## Crystals that contain niobium: densities of states near the Fermi level

This table lists the densities of states near the Fermi level of 10 crystals that contain niobium, calculated with PBE+SOC in GPAW. The crystal structures were relaxed beforehand with PBEsol. The mean atomic mass is determined by the formula and is therefore independent of the method used.

```
crystal	DOS within 0.2 eV of the Fermi level (states/eV per atom)	mean atomic mass (u)
NbCr2 (cubic Laves)	1.09	65.6
TaNbRu2 (P4/mmm)	0.86	119.0
TaNbMo2 (Heusler)	0.59	116.4
NbGe2Sb (R3m)	0.55	90.0
TiNbSi2 (Cmmm)	0.53	49.2
Nb2W3 (C2/m)	0.49	147.5
Nb2SnC (P6_3/mmc)	0.43	79.1
Ti3NbN4 (P4/mmm)	0.41	36.6
NbAlRu2 (P4/mmm)	0.31	80.5
NbW2CN2 (P-6m2)	0.28	83.4
```

In this table, the mean atomic mass and the density of states near the Fermi level show no clear relation. Of the crystals listed, NbCr2 has the highest density of states near the Fermi level (1.09 states/eV per atom) and NbW2CN2 the lowest (0.28 states/eV per atom).